## Films that contain selenium: ionisation energy and band gap

Below are 9 films that contain selenium with their ionisation energy and band gap. We computed them with r2SCAN, using VASP.

```
crystal            crystal structure   film  ionisation energy (eV)  band gap (eV)
Hg5TeSe4(100)                  I-4m2  6.6 Å                    5.32           0.77
Na2SeO4(010)                    Fddd  7.8 Å                    7.29           4.17
InAgSe2(11-20)                  P3m1  8.6 Å                    5.69           1.06
CdSeO4(100)                   Pmn2_1  6.6 Å                    8.20           3.00
Zn3TeSeS(100)                   Imm2  6.1 Å                    5.49           1.97
Cd2Hg3Te3Se2(010)                 Cm  9.2 Å                    5.44           1.17
Cd5SeS4(100)                    Imm2  4.2 Å                    6.17           2.45
Cd5Se4S(100)                    Imm2  4.3 Å                    6.03           2.33
ZnBeCdSe3(11-20)                P3m1  4.0 Å                    6.28           2.96
```

In most cases, the crystal with the larger band gap also has the higher ionisation energy. The trend fails for Na2SeO4(010) and CdSeO4(100). Na2SeO4(010) has the larger band gap of the two, 4.17 eV against 3.00 eV. Still, its ionisation energy is lower, at 7.29 eV against 8.20 eV. With 3.00 eV and 2.96 eV, CdSeO4(100) and ZnBeCdSe3(11-20) are nearly equal in band gap. Their ionisation energy is not: 8.20 eV versus 6.28 eV.